## Calculated maximum zone-centre phonon frequencies without LO shift for crystals that contain indium

This table collects calculated maximum zone-centre phonon frequencies without LO shift for 20 crystals that contain indium. The method throughout is PET-OMAD-S, and the program is UPET. Unlike the other columns, the mean atomic mass was not calculated but simply taken from the formula.

```
crystal      structure  max. phonon at Γ, no LO shift (cm⁻¹)  mean atomic mass (u)
Al5InPN5          P3m1                                794.34                    29
AlInBN3           P3m1                               1102.90                    32
ScAl2InN4         Pmm2                                702.52                    34
ScAlInN3          I4mm                                694.53                    38
VInO4         I4_1/amd                                901.23                    38
Sc3Ga3In2N8         Pm                                657.05                    43
Sc3GaIn2N6        P3m1                                639.23                    43
Sc3GaIn2N6        C2/m                                586.50                    43
LaSc3InN5         Imm2                                582.10                    46
CrIn6O12           R-3                                676.62                    49
YGaInN3           Imm2                                563.24                    53
In2B3As4N          R3m                                947.12                    58
InBAsP             R3m                                791.16                    58
LiIn2CuSe4         I-4                                363.00                    77
LiInSn        P6_3/mmc                                272.99                    80
In5AgSe8         F-43m                                220.80                    94
In4SbAs2P         Pmm2                                300.66                    95
GaInSb2           R-3m                                121.45                   107
InAu2         P6_3/mmc                                148.83                   170
InTl5Bi6        I4/mmm                                 83.32                   199
```

Broadly, the mean atomic mass moves against the maximum zone-centre phonon frequency without LO shift: a higher maximum zone-centre phonon frequency without LO shift mostly goes with a lower mean atomic mass. In2B3As4N and Sc3Ga3In2N8 show an exception. The maximum zone-centre phonon frequency without LO shift is higher for In2B3As4N (947.12 cm⁻¹, against 657.05 cm⁻¹ for Sc3Ga3In2N8), yet the mean atomic mass of In2B3As4N is higher: 58 u against 43 u. InBAsP and Sc3GaIn2N6 (C2/m) likewise go against the tendency. Of the two, InBAsP has the higher maximum zone-centre phonon frequency without LO shift (791.16 cm⁻¹, compared with 586.50 cm⁻¹ for Sc3GaIn2N6 (C2/m)), and still its mean atomic mass of 58 u is higher than the 43 u of Sc3GaIn2N6 (C2/m). Of the crystals listed, AlInBN3 has the highest maximum zone-centre phonon frequency without LO shift, at 1102.90 cm⁻¹, and InTl5Bi6 has the lowest maximum zone-centre phonon frequency without LO shift, at 83.32 cm⁻¹. The 3 crystals that contain boron have a mean maximum zone-centre phonon frequency without LO shift of 947.06 cm⁻¹. For the others the mean is 488.73 cm⁻¹. The calculations say nothing about whether each of these crystals can actually be made, and some of them exist only on paper.